## Computed maximum shift of a host atom, defect formation energy and maximum gap near the Fermi level across point defects in crystals that contain tellurium

The table lists maximum shift of a host atom, defect formation energy and maximum gap near the Fermi level for 12 point defects in crystals that contain tellurium. All values were calculated with r2SCAN+D3(BJ) in the unnamed plane-wave code.

```json
[
  {"crystal": "BiSb3Te5Se", "crystal structure": "R3m", "defect": "Se-on-Te antisite (site 4 of 5), cell of 30 atoms", "max. shift of a host atom (Å)": 0.07, "defect formation energy (eV)": -0.1, "max. gap near the Fermi level (eV)": 0.49},
  {"crystal": "Al4TeSeS2", "crystal structure": "P3m1", "defect": "S-on-Te antisite, cell of 72 atoms", "max. shift of a host atom (Å)": 0.12, "defect formation energy (eV)": -1.9, "max. gap near the Fermi level (eV)": 1.11},
  {"crystal": "Bi2Sb2Te3Se3", "crystal structure": "R3m", "defect": "Sb vacancy (site 2 of 2), cell of 29 atoms", "max. shift of a host atom (Å)": 0.19, "defect formation energy (eV)": 2.3, "max. gap near the Fermi level (eV)": 0.64},
  {"crystal": "ZnHg2Te3", "crystal structure": "C2", "defect": "Hg-on-Zn antisite, −2% biaxial strain in the (100) plane, cell of 24 atoms", "max. shift of a host atom (Å)": 0.20, "defect formation energy (eV)": 0.5, "max. gap near the Fermi level (eV)": 0.59},
  {"crystal": "Zn4CdTeSe4", "crystal structure": "R3m", "defect": "Li interstitial, cell of 31 atoms", "max. shift of a host atom (Å)": 0.22, "defect formation energy (eV)": 0.2, "max. gap near the Fermi level (eV)": 0.56},
  {"crystal": "BiSb5Te9", "crystal structure": "Cm", "defect": "Sb vacancy (site 5 of 5), cell of 29 atoms", "max. shift of a host atom (Å)": 0.32, "defect formation energy (eV)": 1.7, "max. gap near the Fermi level (eV)": 0.58},
  {"crystal": "AlGa2Te3", "crystal structure": "C2/m", "defect": "O interstitial, cell of 37 atoms", "max. shift of a host atom (Å)": 0.49, "defect formation energy (eV)": -3.5, "max. gap near the Fermi level (eV)": 1.62},
  {"crystal": "Sb6Te4Se4S", "crystal structure": "Cm", "defect": "Sb vacancy (site 1 of 4), cell of 29 atoms", "max. shift of a host atom (Å)": 0.58, "defect formation energy (eV)": 1.4, "max. gap near the Fermi level (eV)": 0.31},
  {"crystal": "Bi3SbTe6", "crystal structure": "R3m", "defect": "Bi vacancy (site 1 of 3), cell of 29 atoms", "max. shift of a host atom (Å)": 0.59, "defect formation energy (eV)": 2.7, "max. gap near the Fermi level (eV)": 0.37},
  {"crystal": "Bi3Sb3Te5Se4", "crystal structure": "Cm", "defect": "Se interstitial, cell of 31 atoms", "max. shift of a host atom (Å)": 1.24, "defect formation energy (eV)": 0.7, "max. gap near the Fermi level (eV)": 0.43},
  {"crystal": "Mo3TeSeS4", "crystal structure": "Cm", "defect": "Te interstitial, cell of 28 atoms", "max. shift of a host atom (Å)": 1.61, "defect formation energy (eV)": 4.9, "max. gap near the Fermi level (eV)": 0.65},
  {"crystal": "ThTe2I2", "crystal structure": "C2/m", "defect": "Th vacancy, cell of 29 atoms", "max. shift of a host atom (Å)": 1.72, "defect formation energy (eV)": 7.0, "max. gap near the Fermi level (eV)": 0.98}
]
```

Maximum shift of a host atom spans from 0.07 Å for the Se-on-Te antisite in BiSb3Te5Se to 1.72 Å for the Th vacancy in ThTe2I2. So the Th vacancy in ThTe2I2 has the largest maximum shift of a host atom and the Se-on-Te antisite in BiSb3Te5Se the smallest maximum shift of a host atom. As a rule, a larger maximum shift of a host atom goes with a higher defect formation energy. Some crystals may not follow it. The O interstitial in AlGa2Te3 goes against this. Its maximum shift of a host atom is larger than that of the Sb vacancy in Bi2Sb2Te3Se3, 0.49 Å against 0.19 Å. Yet its defect formation energy is lower: −3.5 eV against 2.3 eV. Each defect is neutral. The energies count atoms as exchanged with the pure elements.